This table contains bulk modulus, mean nearest-neighbour distance and Poisson's ratio of 12 crystals that contain nickel, computed at the SevenNet-l3i5 level with SevenNet.

\begin{tabular}{lrrrr}
\hline
crystal & structure & bulk modulus (GPa) & mean nearest-neighbour distance (Å) & Poisson's ratio \\
\hline
LiMg2In2Ni3 & P-4m2 & 88.2 & 2.6869 & 0.379 \\
NiRu11 & Pmm2 & 296.1 & 2.6430 & 0.371 \\
Fe3Ni3Pt2 & P-4m2 & 179.5 & 2.5793 & 0.371 \\
Al2Ni2Cu3Ag & Pmm2 & 132.1 & 2.5444 & 0.372 \\
MnFe2Ni5Pd4 & Pmm2 & 192.4 & 2.5440 & 0.333 \\
Al4CoNiRh2 & I4mm & 177.4 & 2.5299 & 0.366 \\
Co6NiPt & P-6m2 & 186.2 & 2.5007 & 0.332 \\
MnAl3Ni4 & Im-3m & 163.5 & 2.4985 & 0.400 \\
CoNiCu & Imm2 & 220.5 & 2.4730 & 0.329 \\
V2NiPt5Si8 & Pm & 178.8 & 2.4082 & 0.367 \\
CoNi2WSi8 & P2/m & 143.9 & 2.3383 & 0.409 \\
CoNiRuSi6 & I4mm & 172.4 & 2.3363 & 0.414 \\
\hline
\end{tabular}

In general, the bulk modulus is lower where the Poisson's ratio is higher. An exception is seen for NiRu11 and Co6NiPt: NiRu11 has the higher Poisson's ratio of the two (0.371 against 0.332), yet its bulk modulus is higher (296.1 GPa against 186.2 GPa).

A second departure is seen between CoNiRuSi6 and LiMg2In2Ni3. The Poisson's ratio is higher for CoNiRuSi6 (0.414) than for LiMg2In2Ni3 (0.379), whereas the bulk modulus is higher for CoNiRuSi6 (172.4 GPa) than for LiMg2In2Ni3 (88.2 GPa). Averaged over the 3 crystals that contain silicon, the Poisson's ratio is 0.397. The remaining crystals average 0.361. Although the Poisson's ratio is almost equal for NiRu11 (0.371) and Al2Ni2Cu3Ag (0.372), the bulk modulus differs clearly, at 296.1 GPa against 132.1 GPa.

Calculations of this kind do not establish that every one of these crystals can be made. Some of them exist only on paper.